**Calculated elastic constant C44, Young's modulus and elastic constant C33 of crystals that contain platinum**

Calculated with PET-OMat-S in UPET, the elastic constant C44, Young's modulus and elastic constant C33 of 14 crystals that contain platinum are collected in the table below.

| crystal | structure | C44 (GPa) | Young's modulus (GPa) | C33 (GPa) |
|---|---|---|---|---|
| PtRu5 | P-6m2 | 110 | 362 | 536 |
| Co9Ni2Pt | P4/mmm | 140 | 242 | 223 |
| Co5Ni4Pt | P3m1 | 71 | 236 | 345 |
| Fe7CoNi5Pt | P4mm | 128 | 221 | 215 |
| Fe6CoPt | R-3m | 71 | 206 | 313 |
| LuPt5 | P6/mmm | 68 | 186 | 342 |
| Ni2Cu4Pt | R3m | 54 | 186 | 287 |
| Fe2NiPt2 | I4mm | 96 | 125 | 200 |
| Mn3Co2PtSb3 | P3m1 | 45 | 114 | 180 |
| PtIr3Sn4 | R3 | 40 | 103 | 158 |
| NiPd2PtGe2 | P-6m2 | 35 | 92 | 171 |
| Ni2PtRu2Si10 | R3m | 34 | 90 | 208 |
| Zn3PtTeSe3 | P4/mmm | 25 | 84 | 153 |
| NaPtGe3 | I4mm | 16 | 37 | 109 |

Young's modulus and elastic constant C44 tend to rise together here, with some exceptions. Compare Co5Ni4Pt with Fe2NiPt2. The Young's modulus of Co5Ni4Pt is higher (236 GPa against 125 GPa), yet its elastic constant C44 (71 GPa) is lower than that of Fe2NiPt2 (96 GPa). Elastic constant C44 ranges from 16 GPa for NaPtGe3 up to 140 GPa for Co9Ni2Pt. Mean elastic constant C44: 98 GPa for the 3 crystals that contain iron, 58 GPa for all others.